The table gives formation energy, density of states near the Fermi level and net spin moment per atom of 9 crystals that contain palladium. These are calculated values, obtained with PBEsol in GPAW. Mean atomic mass comes from the chemical formula, not from the calculations.

| crystal | formation energy (eV/atom) | DOS within 0.2 eV of the Fermi level (states/eV per atom) | mean atomic mass (u) | net moment per atom (μB) |
|---|---|---|---|---|
| MnNi6Pd (P4/mmm) | −0.009 | 1.45 | 64.19 | 0.81 |
| FeNiPd2 (P2/m) | 0.012 | 0.99 | 81.84 | 1.09 |
| Co6NiPd (Pmm2) | 0.040 | 0.95 | 64.84 | 1.36 |
| CoNiPd2 (Pmm2) | 0.046 | 1.04 | 82.62 | 0.81 |
| Ni3Pd2 (Immm) | 0.050 | 1.59 | 77.78 | 0.55 |
| FeCo6Pd (Pmm2) | 0.055 | 0.92 | 64.48 | 1.58 |
| Co6CuPd (Pmm2) | 0.065 | 0.96 | 65.45 | 1.25 |
| Co2Pd (P-3m1) | 0.085 | 0.83 | 74.76 | 1.24 |
| Co2AgPd (P2/m) | 0.292 | 1.17 | 83.04 | 0.94 |

FeCo6Pd has the largest net spin moment per atom in the table, at 1.58 μB. Ni3Pd2 has the smallest, at 0.55 μB. Sorting by density of states near the Fermi level roughly reverses the order by net spin moment per atom. A higher density of states near the Fermi level mostly means a smaller net spin moment per atom.

Compare Co6NiPd and Co2Pd. Density of states near the Fermi level: 0.95 states/eV per atom and 0.83 states/eV per atom. Net spin moment per atom: 1.36 μB and 1.24 μB. So Co6NiPd has the higher density of states near the Fermi level but the larger net spin moment per atom. Grouped by whether they contain cobalt: mean net spin moment per atom is 1.20 μB for the 6 that do and 0.82 μB for those that do not.